### Lattice parameter c and maximum zone-centre phonon frequency without LO shift for a set of crystals of space group I-4m2

For 6 crystals of space group I-4m2 I computed lattice parameter c and maximum zone-centre phonon frequency without LO shift at the PBE+D3(BJ) level in SIESTA 5.4.2. The table gives the values.

```
crystal	c (Å)	max. phonon at Γ, no LO shift (cm⁻¹)
Al3As2N	15.24	488.77
Ga3As2N	15.83	439.03
In3As2N	17.15	375.91
AlIn2P3	17.30	417.64
Ga2InAs3	17.63	254.75
AlIn2Sb3	19.26	311.67
```

As a rule, the maximum zone-centre phonon frequency without LO shift is lower where the lattice parameter c is larger, though not in every case. An exception is AlIn2P3: its lattice parameter c (17.30 Å) is larger than that of In3As2N (17.15 Å), yet its maximum zone-centre phonon frequency without LO shift (417.64 cm⁻¹) is higher than that of In3As2N (375.91 cm⁻¹).